# The density of states near the Fermi level and work function of films with (100) faces

The values in the table below are the density of states near the Fermi level and work function of 17 films with (100) faces, calculated with PBEsol using Quantum ESPRESSO 7.5.

| crystal | crystal structure | film | DOS within 0.2 eV of the Fermi level (states/eV per atom) | work function (eV) |
|---|---|---|---|---|
| ZrTa2Ga9(100) | C2/m | 20.7 Å | 0.3 | 4.298 |
| Co2Ru3B10(100) | – | 7 Å, Co at the surface | 0.4 | 5.080 |
| NiSi(100) | Pmmn | 7.4 Å | 0.4 | 4.931 |
| VO2(100) | – | 11 Å, O at the surface | 0.5 | 5.767 |
| RbHg2(100) | Imma | 10.6 Å | 0.5 | 2.817 |
| Nb3CN2(100) | C2/m | 4.7 Å | 0.5 | 4.061 |
| ZrHf3Si4(100) | – | 14 Å, Zr at the surface | 0.5 | 2.713 |
| CoNiB2(100) | C2/m | 10.8 Å | 0.5 | 5.185 |
| HfNiGe2(100) | Pmn2_1 | 5.8 Å | 0.6 | 4.389 |
| CuSe2(100) | Pnnm | 7.4 Å | 0.6 | 5.000 |
| TaNbN(100) | P4/nmm | 7.8 Å | 0.8 | 3.726 |
| CoP(100) | Pnma | 5.0 Å | 0.8 | 5.250 |
| Ru2AsP(100) | Pmn2_1 | 6.4 Å | 0.8 | 4.876 |
| InCo2Sb(100) | C2/m | 6.0 Å | 1.1 | 4.316 |
| Nb3V(100) | Pmma | 9.6 Å | 1.1 | 3.731 |
| Ti2W3(100) | C2/m | 19.3 Å | 1.1 | 4.418 |
| Zr3Ga2(100) | P4/mbm | 10.9 Å | 1.3 | 3.749 |

The work function ranges from 2.713 eV for ZrHf3Si4(100) up to 5.767 eV for VO2(100). As far as this table goes, the work function shows no clear dependence on the density of states near the Fermi level. The mean work function is 3.587 eV for the 3 crystals that contain zirconium and 4.539 eV for all the others.